We calculated the Fermi velocity and transverse speed of sound of 8 crystals that contain oxygen with PBEsol in GPAW. The results are collected in the table below.

```
crystal,mean Fermi velocity (×10⁵ m/s),transverse speed of sound (km/s)
OsO3 (ReO3 type),7.2,4.061
AgO (P4_2/mmc),3.6,1.207
NaCaO2 (P4/mmm),1.0,3.415
CuO (rock salt),4.7,2.483
CuPbO2 (P4/mmm),4.5,2.295
ReO3 (ReO3 type),8.8,4.228
CaCuO2 (P4/mmm),6.7,3.786
LaO (rock salt),7.2,3.013
```

ReO3 has the highest Fermi velocity, 8.8 ×10⁵ m/s. NaCaO2 has the lowest, 1.0 ×10⁵ m/s. As a rule of thumb for this table, the higher the transverse speed of sound, the higher the Fermi velocity. Not every pair of crystals follows it. The tendency does not hold for NaCaO2 and CuO. For NaCaO2, the transverse speed of sound is 3.415 km/s and the Fermi velocity is 1.0 ×10⁵ m/s. For CuO, they are 2.483 km/s and 4.7 ×10⁵ m/s. So NaCaO2 has the higher transverse speed of sound but the lower Fermi velocity.